For 13 crystals with the cubic perovskite structure, the density, minimum direct gap and lattice parameter a were calculated with SCAN, using VASP. The results are collected in the table that follows.

```
crystal	density (g/cm³)	minimum direct gap (eV)	a (Å)
LaAlO3	6.58	4.148	3.7785
PbTiO3	8.27	2.021	3.9331
KMgH3	1.76	5.286	3.9748
MgSnO3	5.04	2.803	3.9782
CaSnO3	5.31	3.594	4.0127
ZrSnO3	6.03	2.082	4.1416
SrZrO3	5.29	4.203	4.1444
PbZrO3	8.02	2.738	4.1544
CsPbF3	6.01	2.995	4.7883
HfPbS3	6.72	1.077	4.9189
KMgCl3	2.34	5.810	4.9393
CsPbCl3	4.15	2.303	5.6341
CsCaBr3	3.72	5.424	5.6922
```

Of all the entries, KMgCl3 shows the largest minimum direct gap and HfPbS3 the smallest: 5.810 eV against 1.077 eV. Where the density is higher, the minimum direct gap is generally smaller. The trend fails for LaAlO3 against CsPbCl3: LaAlO3 leads in density (6.58 g/cm³ against 4.15 g/cm³), but its minimum direct gap is larger (4.148 eV against 2.303 eV). For the 5 members of the table that contain lead, the mean minimum direct gap comes to 2.227 eV. The other crystals reach a mean of 4.169 eV.